Below are 10 films with (010) faces. The surface energy and mean nearest-neighbour distance in the table come from PET-OMat-S calculations run in UPET 0.3.1.

```
crystal           crystal structure    film  surface energy (J/m²)  mean nearest-neighbour distance (Å)
Ge2BiSbTe5(010)                  Cm   6.2 Å                    0.1                                 2.81
NaCoF4(010)                    Cmmm  14.2 Å                    0.2                                 1.97
InAgSn(010)                      Cm   4.3 Å                    0.4                                 2.96
Al3Ga2As3P2(010)                 Cm   4.0 Å                    0.6                                 2.35
ZrHfC2(010)                    Pmmn   9.3 Å                    1.7                                 2.29
WMoSi4(010)                  P2_1/m   9.1 Å                    2.0                                 2.55
HfTiC(010)                     Cmmm  11.5 Å                    2.1                                 2.17
CoNiCu(010)                    Imm2   5.3 Å                    2.2                                 2.47
AgW3(010)                      Immm   8.8 Å                    2.3                                 2.69
WMo(010)                       Cmmm   6.7 Å                    3.0                                 2.68
```

Ge2BiSbTe5(010) sits at the low end with a surface energy of 0.1 J/m², and WMo(010) at the high end with 3.0 J/m². The mean nearest-neighbour distance does not follow the surface energy in any clear way across these crystals. The 3 crystals that contain tungsten have a mean surface energy of 2.4 J/m², against 1.0 J/m² for the rest.